The following table gives calculated density and band gap for 8 crystals of space group Cmcm that contain oxygen. The calculations used HSE06 and were carried out in the unnamed plane-wave code.

```
crystal  density (g/cm³)  band gap (eV)
MgGeO3             5.309          4.801
MgTi2O5            3.684          4.542
NiMoO4             4.713          4.269
Ba2SrO3            5.903          3.992
BaZnO2             6.281          3.879
SrZnO2             5.548          3.768
BaNiO2             6.011          2.779
YBiSeO2            7.604          2.271
```

The table shows an inverse tendency between band gap and density. A larger band gap mostly comes with a lower density. A counterexample: MgGeO3 (band gap 4.801 eV, density 5.309 g/cm³) and MgTi2O5 (band gap 4.542 eV, density 3.684 g/cm³). The band gap of MgGeO3 is larger, yet its density is higher. The highest density in the table belongs to YBiSeO2, and the lowest density belongs to MgTi2O5.